Below are band gap on the k-point mesh and net spin moment per atom of 13 crystals of space group Pnma. The values come from PBE+U calculations run in VASP. Zero stands for any gap under 0.1 eV.

```
crystal   gap on the k-point mesh (eV)  net moment per atom (μB)
Eu2MoB2                            0.0                     2.846
GdMnO3                             0.5                     0.600
SrYNiO4                            0.0                     0.143
Eu2AlGe3                           0.0                     2.349
MgFeGeO4                           2.0                     0.000
CaCr2O4                            2.8                     0.000
BaYNiO4                            0.0                     0.143
YNiO3                              0.0                     0.200
CrIn2O3                            0.0                     0.498
EuInAu                             0.0                     2.388
Gd3InP3                            0.0                     3.117
RbMnSbO4                           1.4                     0.000
CaVO3                              0.9                     0.000
```

Averaged over the 9 crystals that contain oxygen, net spin moment per atom is 0.176 μB. Over the remaining crystals it is 2.675 μB. Net spin moment per atom and band gap on the k-point mesh tend to move in opposite directions: where net spin moment per atom is larger, band gap on the k-point mesh is usually smaller. GdMnO3 and SrYNiO4 go against this tendency. GdMnO3 has the larger net spin moment per atom (0.600 μB against 0.143 μB), yet its band gap on the k-point mesh is larger: 0.5 eV against 0.0 eV.